For 13 point defects in crystals that contain sulfur the calculated outward shift of the neighbours and maximum gap near the Fermi level are given below. The calculations used PBEsol and were run in GPAW 26.7.0.

| crystal | crystal structure | defect | mean outward shift of neighbours (Å) | max. gap near the Fermi level (eV) |
|---|---|---|---|---|
| Ge3TeSeS | P3m1 | Te-on-Se antisite, cell of 24 atoms | 0.08 | 0.21 |
| Na6LiAgS4 | C2/m | S vacancy (next to 1 Li), cell of 23 atoms | 0.05 | 1.31 |
| Mo3Te2S4 | – | S vacancy (site 1 of 4), sheet, cell of 26 atoms | −0.03 | 0.87 |
| PtSnSeS3 | Ima2 | Se-on-S antisite (next to 2 Pt and 1 Sn), cell of 24 atoms | 0.02 | 0.33 |
| SnSeS | – | Se-on-Sn antisite, sheet, cell of 36 atoms | −0.01 | 1.09 |
| InCuSeS | Pmm2 | Se vacancy, cell of 31 atoms | 0.03 | 0.36 |
| Ga4TeSeS2 | – | Ga vacancy (next to 1 Ga, 2 S and 1 Te), sheet, cell of 31 atoms | −0.31 | 1.37 |
| Zn2SeS | Cm | Zn vacancy (site 2 of 6), cell of 23 atoms | −0.17 | 1.46 |
| Hf2Sn2SeS7 | Cm | S vacancy (site 3 of 5), cell of 23 atoms | 0.16 | 0.39 |
| SeS | C2 | S-on-Se antisite (site 1 of 2), cell of 24 atoms | −0.06 | 0.90 |
| FePS3 | – | P-on-Fe antisite, sheet, cell of 30 atoms | 0.15 | 0.24 |
| Ge2SeS | – | S-on-Ge antisite (next to 1 S and 2 Se), sheet, cell of 32 atoms | −0.01 | 0.51 |
| GeSn2Se4S2 | – | S vacancy (next to 2 Ge and 1 Sn), sheet, cell of 26 atoms | 0.21 | 0.41 |

In most pairs of crystals, the one with the larger maximum gap near the Fermi level has the smaller outward shift of the neighbours. The tendency does not hold for the S vacancy in Na6LiAgS4 and the S-on-Ge antisite in Ge2SeS. Although the S vacancy in Na6LiAgS4 has the larger maximum gap near the Fermi level, 1.31 eV compared with 0.51 eV, its outward shift of the neighbours of 0.05 Å is larger than the −0.01 Å of the S-on-Ge antisite in Ge2SeS. Of all entries, the Zn vacancy in Zn2SeS shows the largest maximum gap near the Fermi level (1.46 eV) and the Te-on-Se antisite in Ge3TeSeS the smallest (0.21 eV).